**Calculated elastic constant C33, bulk modulus and Poisson's ratio of elemental crystals**

The table lists the elastic constant C33, bulk modulus and Poisson's ratio of 10 elemental crystals, calculated with PBE in SIESTA 5.4.2.

| crystal | C33 (GPa) | bulk modulus (GPa) | Poisson's ratio |
|---|---|---|---|
| Li (hcp) | 34.9 | 14.56 | 0.2941 |
| Cd (hcp) | 59.8 | 51.18 | 0.4403 |
| Mg (P6_3/mmc) | 67.9 | 36.08 | 0.2651 |
| Te (P3_221) | 74.4 | 34.42 | 0.2661 |
| Te (P3_121) | 95.3 | 45.90 | 0.2658 |
| Al (P6_3/mmc) | 113.5 | 77.02 | 0.3216 |
| Au (I4/mmm) | 149.5 | 143.10 | 0.4259 |
| Be (hcp) | 402.9 | 138.54 | 0.0744 |
| Ru (hcp) | 651.2 | 316.50 | 0.2450 |
| C (I4/mmm) | 1148.4 | 385.82 | 0.1082 |

There is a general tendency for the bulk modulus to increase with the elastic constant C33. Compare Te (P3_221) with Cd: the elastic constant C33 is 74.4 GPa and 59.8 GPa respectively, so Te (P3_221) has the higher elastic constant C33, yet its bulk modulus is lower (34.42 GPa against 51.18 GPa). Of all the entries, C has the highest bulk modulus, at 385.82 GPa. The lowest is that of Li, at 14.56 GPa.